The table lists 7 crystals that contain niobium. For each, it gives the volume per atom and elastic constant C33. All values were calculated with PET-OMat-S in UPET.

| crystal | volume per atom (Å³) | C33 (GPa) |
|---|---|---|
| Ta3Nb4N7 (I4/mmm) | 10.97 | 495 |
| Nb6C5N (P-31m) | 11.30 | 522 |
| Zr4NbCrN6 (P-3m1) | 11.33 | 340 |
| TaNbC2 (R-3m) | 11.33 | 479 |
| NbWSi2C4 (P3m1) | 12.05 | 415 |
| HfNbMo2C2 (P3m1) | 13.79 | 365 |
| NbCu (R-3m) | 15.64 | 241 |

Among these crystals, Nb6C5N has the highest elastic constant C33. NbCu has the lowest one. The volume per atom and the elastic constant C33 tend to move in opposite directions. A larger volume per atom usually comes with a lower elastic constant C33.

NbWSi2C4 and Zr4NbCrN6 break this trend. NbWSi2C4 has the larger volume per atom of the two, 12.05 Å³ against 11.33 Å³. Yet its elastic constant C33 is higher: 415 GPa against 340 GPa. Group the crystals by whether they contain carbon. The 4 that do average 445 GPa in elastic constant C33. The others average 359 GPa.